### Calculated formation energy, density and mean nearest-neighbour distance of crystals of four elements

For 19 crystals of four elements we computed the formation energy, density and mean nearest-neighbour distance at the MACE-MPA-0 level in MACE 0.3.16. The results are given in the following table. We list the mean atomic mass for reference. It is taken from the formula rather than computed.

| crystal | formation energy (eV/atom) | density (g/cm³) | mean nearest-neighbour distance (Å) | mean atomic mass (u) |
|---|---|---|---|---|
| AlGaInSb3 (Cm) | -0.1436 | 5.03 | 2.71 | 96.1 |
| Zr4Nb2CN5 (P-3m1) | -1.3528 | 7.42 | 2.26 | 52.7 |
| Ga6BiSbAs4 (Pmn2_1) | -0.2278 | 5.54 | 2.54 | 87.4 |
| Ba3Ti2SnO9 (Pmm2) | -2.9208 | 6.17 | 2.13 | 51.4 |
| In2Ag8AuSb (Amm2) | -0.0111 | 9.98 | 2.93 | 117.6 |
| Na4PdPtAs4 (C2/m) | -0.4405 | 5.05 | 2.74 | 69.3 |
| MgZn2CdSe4 (P3m1) | -0.8176 | 4.62 | 2.54 | 72.9 |
| NaLaHf2O6 (Fm-3m) | -3.3410 | 7.39 | 2.22 | 61.5 |
| NbPb2BiO6 (Pmm2) | -1.7657 | 7.51 | 2.10 | 81.2 |
| ScVMnCo (P4mm) | -0.1674 | 6.42 | 2.54 | 52.4 |
| Mg2TiGeS6 (R3) | -0.9260 | 3.08 | 2.38 | 36.1 |
| Ba2CaTi3O9 (Cmmm) | -3.2170 | 5.27 | 2.14 | 40.2 |
| Zr4HfVN6 (Pm) | -1.6080 | 8.06 | 2.22 | 56.5 |
| BaNbIr6Si4 (P6/mmm) | -0.3804 | 12.55 | 2.54 | 124.7 |
| LaNbPb2O6 (Amm2) | -2.3417 | 6.61 | 2.10 | 74.2 |
| ZrHf2GeO8 (Cmmm) | -3.1185 | 7.42 | 2.01 | 54.1 |
| Ba2ZrSnSe6 (P4/mmm) | -1.2135 | 5.23 | 2.85 | 95.8 |
| TiRuPb2O6 (I4/m) | -1.7845 | 8.65 | 2.13 | 65.9 |
| SrBiSbO6 (P312) | -1.8142 | 5.97 | 2.10 | 57.2 |

Looking at the formation energy, In2Ag8AuSb comes out on top with -0.0111 eV/atom, and NaLaHf2O6 comes last with -3.3410 eV/atom. On the whole, the mean nearest-neighbour distance goes up with the formation energy: where the formation energy is higher, the mean nearest-neighbour distance is mostly larger too. The trend does not hold for NbPb2BiO6 and NaLaHf2O6. The formation energy is -1.7657 eV/atom for NbPb2BiO6 and -3.3410 eV/atom for NaLaHf2O6, while the mean nearest-neighbour distance is 2.10 Å for NbPb2BiO6, which is smaller than the 2.22 Å of NaLaHf2O6. On average, the formation energy is -2.5379 eV/atom for the 8 crystals that contain oxygen and -0.6626 eV/atom for all others.